# Data on crystals of space group P4mm: maximum atomic spin moments

The maximum atomic spin moments of the 9 crystals of space group P4mm in the following table are calculated values, obtained with PBE as implemented in SIESTA. The geometries were taken from an earlier relaxation with PBEsol. The mean atomic mass is fixed by the formula of each crystal and is therefore not a calculated quantity.

```
crystal       mean atomic mass (u)  max. spin moment of an atom (μB)
Fe2CoPd                         69                               3.0
Fe2CoPt                         91                               2.9
Sc2CoNiO6                       30                               0.6
MnCoNiPt                        92                               3.4
Ti2Al5Co2Rh5                    62                               0.4
Fe2CoNi                         57                               2.7
NiPd                            83                               0.8
BaCaMn2Bi4                     140                               3.8
Fe3Ag3Sb2                       92                               2.7
```

The mean atomic mass and the maximum atomic spin moment tend to rise together: where the mean atomic mass is higher, the maximum atomic spin moment is mostly larger too. The tendency does not hold for every pair. Fe3Ag3Sb2 has the higher mean atomic mass (92 u against 69 u for Fe2CoPd), yet its maximum atomic spin moment of 2.7 μB is smaller than that of Fe2CoPd, at 3.0 μB. The maximum atomic spin moment varies without a consistent direction in the series Fe2CoNi 2.7 μB, Fe2CoPd 3.0 μB, Fe2CoPt 2.9 μB.